The values of mean nearest-neighbour distance and Poisson's ratio in this table are calculated, not measured. They come from PBEsol runs in VASP 6.6.1 for 11 crystals of space group Pmn2_1.

```
crystal     mean nearest-neighbour distance (Å)  Poisson's ratio
HgCdSe2                                    2.64           0.3714
Cd2SeS                                     2.55           0.3682
ScInN2                                     2.10           0.3536
ZnNiAs2Te2                                 2.39           0.3497
Al2SeS                                     2.37           0.3029
GaAlP2                                     2.36           0.2644
In2SeS                                     2.58           0.2484
GaInSe2                                    2.52           0.2305
RuAsP                                      2.34           0.2196
GaInTeS                                    2.59           0.2137
FeSbI                                      2.52           0.2087
```

The largest mean nearest-neighbour distance here is 2.64 Å, for HgCdSe2. The smallest is 2.10 Å, for ScInN2. No clear link between Poisson's ratio and mean nearest-neighbour distance appears here.